Band gap, ionisation energy and electron affinity of films with (001) faces

The band gap, ionisation energy and electron affinity shown for these 10 films with (001) faces come from r2SCAN calculations run in VASP.

\begin{tabular}{lrrrrr}
\hline
crystal & crystal structure & film & band gap (eV) & ionisation energy (eV) & electron affinity (eV) \\
\hline
GeO2(001) & P4\_12\_12 & 7.2 Å & 2.788 & 8.3 & 5.547 \\
TaFeO4(001) & P2\_1/c & 10.2 Å & 0.968 & 6.4 & 5.411 \\
Si(001) & diamond & 4.1 Å, H-capped & 2.525 & 5.9 & 3.335 \\
PbS(001) & rock salt & 8.9 Å & 1.280 & 4.6 & 3.331 \\
LiNbO3(001) & C2/c & 9.8 Å & 3.223 & 6.5 & 3.296 \\
CaTiO3(001) & Pnma & 10.7 Å & 3.113 & 6.4 & 3.285 \\
KSbS2(001) & C2/c & 11.7 Å & 1.645 & 4.9 & 3.227 \\
HfO2(001) & P2\_1/c & 13.1 Å & 4.253 & 7.4 & 3.137 \\
MgF2(001) & Pa-3 & 4.9 Å & 6.753 & 8.7 & 1.977 \\
Li2SO4(001) & P2\_1/c & 7.9 Å & 6.594 & 7.3 & 0.676 \\
\hline
\end{tabular}

Crystals with a larger band gap tend to have a smaller electron affinity, though not in every case. GeO2(001) runs against this: its band gap is larger than that of PbS(001) (2.788 eV against 1.280 eV), yet its electron affinity is larger (5.547 eV against 3.331 eV). The 3 crystals that contain sulfur have a mean electron affinity of 2.411 eV. The others average 3.713 eV. At 5.547 eV, the electron affinity of GeO2(001) is the largest in the table. That of Li2SO4(001), at 0.676 eV, is the smallest.